The band gap and effective hole mass given below for 12 crystals that contain sulfur were obtained from PBEsol+D3 calculations performed with GPAW. All calculations used structures that had been relaxed beforehand with PBE+D3(BJ). The mean atomic mass is fixed by the chemical formula and is therefore not a result of the calculations.

| crystal | structure | band gap (eV) | mean atomic mass (u) | hole mass (mₑ) |
|---|---|---|---|---|
| Al2SeS | P-6m2 | 1.17 | 41 | 0.50 |
| Al8Se5S3 | P3m1 | 1.11 | 44 | 0.47 |
| GeS2 | P4_2/nmc | 0.98 | 46 | 1.16 |
| Al4Se3S | P3m1 | 1.14 | 47 | 0.44 |
| GaS | P6_3/mmc | 1.43 | 51 | 0.39 |
| Ga3SeS2 | C2/m | 1.12 | 59 | 0.31 |
| Al4Te2SeS | P3m1 | 0.80 | 59 | 0.37 |
| GaInS2 | R3m | 0.84 | 62 | 0.27 |
| GaIn3S4 | P3m1 | 0.67 | 68 | 0.25 |
| Ga4Te2SeS | P3m1 | 0.41 | 81 | 0.26 |
| In2SeS | P-6m2 | 0.34 | 85 | 0.13 |
| In2SeS | P-3m1 | 0.42 | 85 | 0.15 |

The effective hole mass ranges from 0.13 mₑ for In2SeS (P-6m2) to 1.16 mₑ for GeS2. There is a general tendency for the mean atomic mass to decrease as the effective hole mass increases. The trend does not hold for GeS2 and Al2SeS. The effective hole mass is larger for GeS2 (1.16 mₑ) than for Al2SeS (0.50 mₑ), but the mean atomic mass of GeS2, 46 u, is higher than the 41 u of Al2SeS. Averaged over the 4 crystals that contain indium, the effective hole mass is 0.20 mₑ. For the other crystals the average is 0.49 mₑ.